We ran r2SCAN calculations in the unnamed plane-wave code for 7 crystals that contain hafnium and report their density, basal-plane phonon-limited resistivity at 300 K, maximum zone-centre phonon frequency without LO shift and minimum optical phonon frequency in the following table.

```
crystal            density (g/cm³)  basal-plane phonon-limited resistivity at 300 K (μΩ cm)  max. phonon at Γ, no LO shift (cm⁻¹)  min. optical phonon at Γ (cm⁻¹)
HfN (NiAs type)             13.764                                                     32.0                                 647.8                            127.1
Hf2N (CdI2 type)            13.244                                                     44.1                                 500.6                            113.8
ZrHf2TiN4 (I-4m2)           10.158                                                     23.0                                 550.4                            111.2
ScHfN2 (R-3m)                9.104                                                     10.9                                 593.0                            182.7
Zr2HfN3 (P-3m1)              9.367                                                     16.9                                 518.5                            119.8
HfTi2C2N (P-3m1)             8.075                                                     14.7                                 674.4                            158.9
HfTiC2 (P4/mmm)              9.114                                                     19.0                                 651.4                            220.1
```

The minimum optical phonon frequency and the maximum zone-centre phonon frequency without LO shift broadly follow each other in this table: where one is higher, the other is mostly higher. Against the tendency, the maximum zone-centre phonon frequency without LO shift of Hf2N is lower than that of ZrHf2TiN4 (500.6 cm⁻¹ against 550.4 cm⁻¹), even though Hf2N has the higher minimum optical phonon frequency (113.8 cm⁻¹ against 111.2 cm⁻¹).